The table below gives the calculated density and mean nearest-neighbour distance of 9 crystals that contain gallium, obtained with PBE in VASP.

```
crystal	structure	density (g/cm³)	mean nearest-neighbour distance (Å)
ScAlGaBN4	Aem2	4.224	1.75
LiGaO2	Cmmm	3.895	1.89
MgGa2O4	spinel	5.002	2.00
GaInAsN	Pm	5.802	2.19
AlGaIn2As2P2	Pm	4.467	2.47
AlGa2Sb3	P6_3mc	4.893	2.69
GaAgAu2	P-6m2	13.370	2.78
GaIn3Sb4	Pm	5.371	2.79
GaSb	NiAs type	6.471	2.91
```

On the whole, the density is higher where the mean nearest-neighbour distance is larger. The tendency does not hold for AlGaIn2As2P2 against MgGa2O4: the mean nearest-neighbour distance is larger for AlGaIn2As2P2 (2.47 Å against 2.00 Å), whereas its density is lower (4.467 g/cm³ against 5.002 g/cm³). GaAgAu2 and GaIn3Sb4 have nearly the same mean nearest-neighbour distance (2.78 Å and 2.79 Å) but clearly different densities (13.370 g/cm³ and 5.371 g/cm³).